We look at 12 crystals with the hcp structure in this table. The columns hold the density and volume per atom. Every value was calculated with the unnamed code using BLYP.

| crystal | density (g/cm³) | volume per atom (Å³) |
|---|---|---|
| K | 0.84 | 76.90 |
| Sr | 2.56 | 56.75 |
| La | 5.68 | 40.62 |
| Te | 5.97 | 35.47 |
| Sb | 6.68 | 30.27 |
| Cr | 7.00 | 12.33 |
| Gd | 7.49 | 34.86 |
| Cu | 8.29 | 12.73 |
| Bi | 10.12 | 34.29 |
| Ru | 11.63 | 14.43 |
| W | 17.83 | 17.12 |
| Os | 21.19 | 14.91 |

Which crystal has the highest density? It is Os, at 21.19 g/cm³. The lowest belongs to K, at 0.84 g/cm³. A rough rule holds in this set. A larger volume per atom tends to come with a lower density. Treat it as a tendency only. Here is a case that breaks the rule. W has a volume per atom of 17.12 Å³, Cr one of 12.33 Å³. So the volume per atom is larger for W. Its density is 17.83 g/cm³, though, and that is higher than 7.00 g/cm³ for Cr. Why is W the denser one? Not because its atoms are packed closer. Its volume per atom is in fact larger. Its atoms are simply heavier, with a mean mass of 183.84 u against 52.00 u for Cr. Look also at Gd and Sb. Here Gd has the larger volume per atom of the two, with 34.86 Å³ against 30.27 Å³. Still, its density of 7.49 g/cm³ is higher than the 6.68 g/cm³ found for Sb. The volume per atom of Gd is larger than that of Sb. Still, Gd is denser. This is fully explained by mass. The mean atomic mass is 157.25 u for Gd and 121.76 u for Sb.